### Formation energy and mean nearest-neighbour distance of crystals that contain tellurium

Calculations with rVV10 in VASP 6.6.1 gave the formation energy and mean nearest-neighbour distance of the 8 crystals that contain tellurium listed here.

| crystal | formation energy (eV/atom) | mean nearest-neighbour distance (Å) |
|---|---|---|
| Bi2TeSe (P3m1) | −0.265 | 3.089 |
| Ga2Sn2Te5 (P-3m1) | −0.202 | 2.982 |
| TiSnTe4 (P3m1) | −0.310 | 2.917 |
| AlGaIn2Te4 (I-42m) | −0.342 | 2.878 |
| ScGaGe2Te5 (P3m1) | −0.402 | 2.874 |
| TaMoTe4 (P-6m2) | −0.195 | 2.807 |
| Sn4TeSeS2 (Pm) | −0.464 | 2.740 |
| ReMoTe3S (P3m1) | −0.091 | 2.661 |

Between the formation energy and the mean nearest-neighbour distance, the table revealed no consistent tendency.